Here is what I got for 14 crystals that contain copper. The table lists their entropy at 298 K and elastic constant C44, all calculated with PBEsol in VASP.

```
crystal	entropy at 298 K (J/(K·mol of atoms))	C44 (GPa)
Al2CuIr (P-6m2)	31.36	68.52
InCuO2 (P6_3/mmc)	24.68	17.17
ScCu2 (I4/mmm)	33.69	55.81
Cu3AgO2 (R-3m)	31.53	6.16
AlCuAg (half-Heusler)	36.39	7.50
BeCu (CsCl type)	22.39	65.89
BaCuSF (P4/nmm)	35.19	39.83
CuBr (wurtzite)	44.00	10.78
TlCuSe2 (I-42d)	42.87	27.36
CuIr (WC type)	36.18	62.17
CuRhO2 (R-3m)	19.79	26.52
CuPd (CsCl type)	34.47	106.32
TiZnCu2 (Heusler)	32.71	108.03
Al2CuPt (P-6m2)	33.48	62.36
```

For these entries the elastic constant C44 and the entropy at 298 K look unrelated, at least without a clear trend one way or the other. I get the highest entropy at 298 K for CuBr, 44.00 J/(K·mol of atoms), and the lowest entropy at 298 K for CuRhO2, 19.79 J/(K·mol of atoms).